**Results for crystals that contain tellurium: band gaps**

The values in this table come from r2SCAN+D3(BJ) calculations in VASP 6.6.1 and cover the band gaps of 17 crystals that contain tellurium. The crystal structures come from a prior relaxation with PBEsol. The mean atomic mass column derives from the formula of each crystal, not from the calculations.

| crystal | structure | band gap (eV) | mean atomic mass (u) |
|---|---|---|---|
| Bi2TeCl2O | P-4m2 | 0.61 | 105 |
| HgCdTe2 | P3m1 | 0.26 | 142 |
| Mg2Ag4SiGeTe8 | C2 | 0.68 | 100 |
| SnSb2Te4 | I-4m2 | 0.00 | 125 |
| Zn5TeSe2S2 | Imm2 | 1.68 | 68 |
| HgTe | P3_121 | 0.00 | 164 |
| CsInTe3 | P2_1/c | 1.40 | 126 |
| CdCu2SiTe4 | I-42m | 0.73 | 97 |
| MgTe | P6_3mc | 3.18 | 76 |
| AlAuTe2 | P3m1 | 0.00 | 120 |
| Cd3HgTe4 | P-43m | 0.76 | 131 |
| BiSbTe2Se | Imm2 | 0.00 | 133 |
| Hg2TeS | P3m1 | 0.00 | 140 |
| Zn5Te3Se2 | R3m | 1.12 | 87 |
| ZnCdTe2 | P3m1 | 1.35 | 108 |
| HgCdTe2 | P-4m2 | 0.34 | 142 |
| CdHg3Te4 | P-43m | 0.00 | 153 |

For SnSb2Te4 and CsInTe3, the band gap differs clearly (0.00 eV and 1.40 eV), although the mean atomic mass is nearly the same (125 u and 126 u). Ranking the crystals by mean atomic mass and by band gap gives broadly opposite orders, with a higher mean atomic mass usually meaning a smaller band gap. Counter to this tendency, the band gap of CsInTe3 (1.40 eV) is larger than that of Mg2Ag4SiGeTe8 (0.68 eV), even though the mean atomic mass of CsInTe3 is higher (126 u vs 100 u).

Whether each of these crystals can actually be made lies outside what such calculations show, and some exist only on paper.